# The calculated volume per atom, transverse speed of sound and Young's modulus of a set of crystals that contain magnesium

Using HSE06 in VASP 6.6.1, we calculated the volume per atom, transverse speed of sound and Young's modulus of 12 crystals that contain magnesium, and the results are collected in the table below. Mean atomic masses come straight from the formulae rather than from the calculations.

```
crystal	structure	volume per atom (Å³)	transverse speed of sound (km/s)	Young's modulus (GPa)	mean atomic mass (u)
MgAl2O4	spinel	9.42	5.5	273.38	20
Mg2Al3GaO8	R-3m	9.66	5.0	260.96	23
MgS	zinc blende	22.64	3.2	56.88	28
MgZnO2	P3m1	11.92	3.4	132.18	30
MgGa2O4	spinel	10.38	4.1	223.96	33
LiMgAs	half-Heusler	19.46	3.6	94.92	35
Mg2SeS	P-4m2	24.38	2.7	51.46	40
Mg4Se3S	P-43m	25.30	2.5	49.04	46
Mg2SiPbP4	I-4	23.35	3.0	82.29	51
Mg2TeS	Cm	27.64	2.3	42.64	52
Mg2Ge2SbAs2P	C2	25.38	2.6	73.43	62
MgCdSe2	P-4m2	27.61	2.0	45.67	74
```

A higher transverse speed of sound tends to go with a higher Young's modulus in this table. The comparison of MgS with Mg2SiPbP4 goes against the trend. With 3.2 km/s to 3.0 km/s, MgS has the higher transverse speed of sound, but with 56.88 GPa to 82.29 GPa, its Young's modulus is the lower of the two. No crystal in the table has a Young's modulus above that of MgAl2O4, which comes to 273.38 GPa, and none falls below that of Mg2TeS, at 42.64 GPa. If the table is split in two, the 4 crystals that contain oxygen average 222.62 GPa in Young's modulus, while the remaining ones average 62.04 GPa.